Table of ionisation energy, surface energy and electron affinity for a set of films with (010) faces

This report covers 12 films with (010) faces. Their ionisation energy, surface energy and electron affinity were obtained from PBE calculations carried out in GPAW 26.7.0 and are given in the following table.

| crystal | crystal structure | film | ionisation energy (eV) | surface energy (J/m²) | electron affinity (eV) |
|---|---|---|---|---|---|
| Ag2S(010) | Cmcm | 7.4 Å | 5.64 | 0.1 | 3.804 |
| Na2Te(010) | Pnma | 7.2 Å | 4.55 | 0.3 | 2.930 |
| Cu2SnS3(010) | Cc | 5.8 Å | 4.94 | 0.4 | 4.832 |
| Ca4TeCI2(010) | C2/m | 6.2 Å | 3.05 | 0.4 | 2.942 |
| Na4VSbAs4(010) | I222 | 14.0 Å | 3.73 | 0.5 | 3.674 |
| BaSeS(010) | Cc | 7.4 Å | 3.79 | 0.5 | 2.725 |
| Al2GaAs2P(010) | Cm | 4.0 Å | 5.50 | 0.6 | 3.511 |
| In3AsP2(010) | Imm2 | 6.4 Å | 5.02 | 0.6 | 4.490 |
| GeSnO4(010) | Cmmm | 6.6 Å | 7.68 | 0.8 | 6.423 |
| Zn2CdO3(010) | Imm2 | 20.4 Å | 6.05 | 0.8 | 5.550 |
| Sc2AlIn2N5(010) | Imm2 | 6.9 Å | 4.16 | 0.9 | 3.271 |
| ZrHfO4(010) | Pmmn | 5.4 Å | 4.86 | 1.7 | 2.299 |

A larger electron affinity is, for the most part, accompanied by a higher ionisation energy. This does not hold for Na4VSbAs4(010) and ZrHfO4(010). The electron affinity is 3.674 eV for Na4VSbAs4(010) and 2.299 eV for ZrHfO4(010), while the ionisation energy is 3.73 eV and 4.86 eV, so the ionisation energy of Na4VSbAs4(010) is lower. The 3 crystals that contain oxygen have a mean electron affinity of 4.757 eV, compared with 3.575 eV for the others.